This table gives computed layer spacing, band gap, mean nearest-neighbour distance and interlayer binding energy for 6 sheets that contain selenium. The calculations used PBE+D3(BJ) as implemented in the unnamed code.

```
crystal                              form  layer spacing (Å)  band gap (eV)  mean nearest-neighbour distance (Å)  binding energy of the two layers (J/m²)
WSeS            parallel, S over a hollow               6.26           0.96                               2.4537                                    0.536
HfSe2    turned 180°, Se over a deeper Se               6.20           0.41                               2.6729                                    0.382
GeSeS                parallel, Se over Ge               5.99           0.00                               2.4782                                    0.321
GaInSe2        parallel, Se over a hollow               8.17           1.02                               2.5714                                    0.295
InSe              turned 180°, Se over In               8.39           1.07                               2.6607                                    0.292
BiSbSe3              parallel, Se over Se              10.46           0.52                               2.8591                                    0.227
```

In most cases, the crystals with a larger band gap also have a larger layer spacing. GaInSe2 and BiSbSe3 run against this trend. GaInSe2 has the larger band gap (1.02 eV against 0.52 eV). Yet its layer spacing is smaller (8.17 Å against 10.46 Å). InSe has the largest band gap in the table, at 1.07 eV. GeSeS has the smallest, at 0.00 eV.